**Calculated density of states near the Fermi level, mean nearest-neighbour distance, density and Fermi velocity of crystals of space group Amm2**

We calculated the density of states near the Fermi level, mean nearest-neighbour distance, density and Fermi velocity of 9 crystals of space group Amm2 with rev-vdW-DF2, using VASP 6.6.1, and collected the results in the table below.

| crystal | DOS within 0.2 eV of the Fermi level (states/eV per atom) | mean nearest-neighbour distance (Å) | density (g/cm³) | mean Fermi velocity (×10⁵ m/s) |
|---|---|---|---|---|
| Au2ICl | 0.152 | 2.7361 | 9.987 | 4.754 |
| AlCuS2 | 0.167 | 2.3522 | 3.676 | 8.501 |
| AlCuSe2 | 0.197 | 2.4997 | 5.061 | 8.422 |
| AlCuTe2 | 0.245 | 2.7114 | 5.705 | 8.732 |
| ZnGeSeS | 0.300 | 2.5745 | 5.074 | 4.661 |
| SnPbSbCl | 0.341 | 3.0211 | 6.636 | 6.781 |
| SnPbAsF | 0.355 | 2.7299 | 7.122 | 5.204 |
| SnPbSbH | 0.401 | 2.7167 | 7.991 | 10.055 |
| MgCuO2 | 0.407 | 2.0171 | 4.770 | 3.266 |

The density mostly goes up with the mean nearest-neighbour distance. The tendency does not hold for SnPbSbCl and SnPbSbH. With 3.0211 Å, SnPbSbCl has a larger mean nearest-neighbour distance than SnPbSbH (2.7167 Å), while its density, 6.636 g/cm³, is lower than that of SnPbSbH (7.991 g/cm³). The 4 crystals that contain copper have a mean density of 4.803 g/cm³, the rest one of 7.362 g/cm³.